This table covers 17 films with (110) faces that contain aluminium. The mean nearest-neighbour distance, work function and surface energy shown for each were computed with PBEsol, and the runs were done in VASP.

| crystal | crystal structure | film | mean nearest-neighbour distance (Å) | work function (eV) | surface energy (J/m²) |
|---|---|---|---|---|---|
| Al(110) | fcc | 4.3 Å | 2.83 | 4.3 | 1.14 |
| AlSb(110) | zinc blende | 6.5 Å | 2.67 | 5.0 | 0.66 |
| Al5NiAg2(110) | Pmm2 | 11.6 Å | 2.58 | 4.3 | 0.80 |
| AlCu(110) | P4/mmm | 9.8 Å | 2.56 | 4.6 | 1.29 |
| Al3NiPtRh(110) | P4mm | 6.2 Å | 2.51 | 4.9 | 1.71 |
| Al4Ni(110) | I4/m | 13.0 Å | 2.49 | 4.5 | 0.79 |
| Al4CoRh2Ru(110) | P4mm | 4.2 Å | 2.49 | 4.8 | 2.45 |
| Al2NiPt(110) | P4/mmm | 8.4 Å | 2.49 | 4.8 | 1.46 |
| AlGaNiPd(110) | P4mm | 4.2 Å | 2.47 | 4.8 | 1.44 |
| Al2NiRh(110) | P4/mmm | 8.3 Å | 2.47 | 4.8 | 1.84 |
| Al4Co2NiPt(110) | P4/mmm | 6.0 Å | 2.45 | 4.9 | 2.06 |
| Al2CoCu(110) | P4/mmm | 6.1 Å | 2.45 | 4.8 | 1.79 |
| AlNi(110) | CsCl type | 12.2 Å | 2.45 | 4.8 | 1.80 |
| AlFe3(110) | Fm-3m | 6.0 Å | 2.42 | 4.8 | 2.50 |
| AlCo(110) | CsCl type | 6.0 Å | 2.41 | 4.9 | 2.46 |
| NbAlNi2(110) | Heusler | 4.2 Å | 2.41 | 4.6 | 2.15 |
| ZrAlC2(110) | P4/mmm | 6.8 Å | 2.16 | 4.3 | 1.29 |

The mean nearest-neighbour distance and the surface energy tend to move in opposite directions, so a larger mean nearest-neighbour distance usually comes with a lower surface energy. One exception is Al4CoRh2Ru(110), with a mean nearest-neighbour distance of 2.49 Å and a surface energy of 2.45 J/m², compared with ZrAlC2(110), with a mean nearest-neighbour distance of 2.16 Å and a surface energy of 1.29 J/m². Its mean nearest-neighbour distance is larger, but its surface energy is higher.